Calculated values of band gap and mean nearest-neighbour distance for films that contain phosphorus

Using the unnamed code with PBEsol, I obtained the band gap and mean nearest-neighbour distance of 8 films that contain phosphorus, listed in the table below.

```
crystal,crystal structure,film,band gap (eV),mean nearest-neighbour distance (Å)
GaAlP2(11-20),R3m,7.7 Å,1.22,2.3321
Sr3P2(10-10),P-3m1,4.4 Å,0.00,2.9354
GaNi7P2(100),I4/mmm,3.6 Å,0.00,2.2201
Fe2As3P(100),–,"10 Å, P at the surface",0.00,2.2390
CuPSe(001),Pnma,10.7 Å,0.00,2.2188
Mn4BP3(100),–,"10 Å, B at the surface",0.00,2.1698
Li2AuP(0001),P6_3/mmc,7.7 Å,0.00,2.4922
CuP2(110),P2_1/c,10.6 Å,0.00,2.2187
```

Within this set, the band gap and the mean nearest-neighbour distance vary without any evident connection. The mean nearest-neighbour distance ranges from 2.1698 Å for Mn4BP3(100) to 2.9354 Å for Sr3P2(10-10).